## Table of surface energy, electron affinity and band gap for films that contain sulfur

The table lists surface energy, electron affinity and band gap for 13 films that contain sulfur. All values were calculated with PBE in GPAW 26.7.0.

| crystal | crystal structure | film | surface energy (J/m²) | electron affinity (eV) | band gap (eV) |
|---|---|---|---|---|---|
| GaAuTeS(11-20) | R3m | 4.3 Å | 0.0 | 3.712 | 1.841 |
| ZnBeTeS(11-20) | R3m | 5.9 Å | 0.1 | 4.079 | 1.410 |
| AlInS3(10-10) | R-3 | 3.7 Å | 0.1 | 4.435 | 1.919 |
| Sn2PbS3(10-10) | P-3m1 | 7.2 Å | 0.2 | 4.360 | 0.555 |
| Cd6TeSe2S3(10-10) | P31m | 19.5 Å | 0.2 | 4.590 | 0.989 |
| CdS(10-10) | P6_3mc | 3.6 Å | 0.3 | 3.946 | 1.823 |
| LiGaS2(11-20) | R3m | 5.4 Å | 0.3 | 3.765 | 2.317 |
| Zn4TeSeS2(010) | Cm | 8.1 Å | 0.3 | 3.693 | 2.031 |
| MgZn2SeS2(11-20) | P3m1 | 4.0 Å | 0.3 | 3.390 | 2.745 |
| GaCuS2(11-20) | P3m1 | 7.6 Å | 0.3 | 4.181 | 0.727 |
| In4SeS5(100) | C2 | 9.7 Å | 0.3 | 5.179 | 0.822 |
| TiS2(001) | Fd-3m | 9.6 Å | 0.3 | 5.737 | 0.204 |
| CaMgS2(10-10) | R-3m | 4.5 Å | 0.7 | 2.810 | 2.255 |

The band gap ranges from 0.204 eV for TiS2(001) to 2.745 eV for MgZn2SeS2(11-20). The table shows a tendency. As the electron affinity grows, the band gap mostly falls. Compare AlInS3(10-10) with ZnBeTeS(11-20). The electron affinity of AlInS3(10-10) is larger: 4.435 eV against 4.079 eV. The band gap of AlInS3(10-10) is larger: 1.919 eV against 1.410 eV. The electron affinity hardly separates AlInS3(10-10) (4.435 eV) from Sn2PbS3(10-10) (4.360 eV). The band gap does, at 1.919 eV against 0.555 eV.